**On the shear modulus and Poisson's ratio of crystals of four elements**

Here I collect 19 crystals of four elements together with their shear modulus and Poisson's ratio. All values come from my own MACE-MPA-0 calculations in MACE 0.3.16.

```
crystal             shear modulus (GPa)  Poisson's ratio
TiMnSbAs (P3m1)                      48            0.211
Hf2Si2SeS (P4mm)                     90            0.219
SiGe2SnO8 (Pmmn)                    124            0.254
SiGeSn2O8 (P2/m)                    113            0.266
Na3LiAl4O8 (C2)                      43            0.270
Rh3IrSb4Se4 (R3)                     64            0.275
TiGaFeCo (F-43m)                     97            0.276
Ti2Cr2CN3 (Cmmm)                    116            0.282
KTl2Bi3S6 (C2/m)                     20            0.284
CaZrSeO2 (P4/mmm)                    48            0.288
Al2Ga4As5P (P1)                      35            0.299
LaScTa2Se8 (Cm)                      15            0.309
MgZnSnO4 (Pmc2_1)                    47            0.344
PdPt3Te5Se3 (R3)                     25            0.346
Hf4AlGaPt2 (Pmmm)                    48            0.346
Cd2Hg2SeS3 (R3m)                     14            0.360
In2Ag2Te3Se (Fmm2)                   11            0.360
TiAlNiRh (P4mm)                      55            0.361
NaAg3Ge2S6 (P1)                      11            0.380
```

If we sort the table by Poisson's ratio, TiMnSbAs comes at one end with 0.211 and NaAg3Ge2S6 at the other with 0.380. If I compare two crystals from the table, the one with the higher shear modulus more often than not has the lower Poisson's ratio.

Not every pair fits. For TiAlNiRh and KTl2Bi3S6 the shear modulus is 55 GPa and 20 GPa, the Poisson's ratio 0.361 and 0.284, so TiAlNiRh has the higher Poisson's ratio in spite of its higher shear modulus. Of the crystals in the table, 3 contain silicon. Their mean Poisson's ratio is 0.246, against 0.312 for the remaining ones.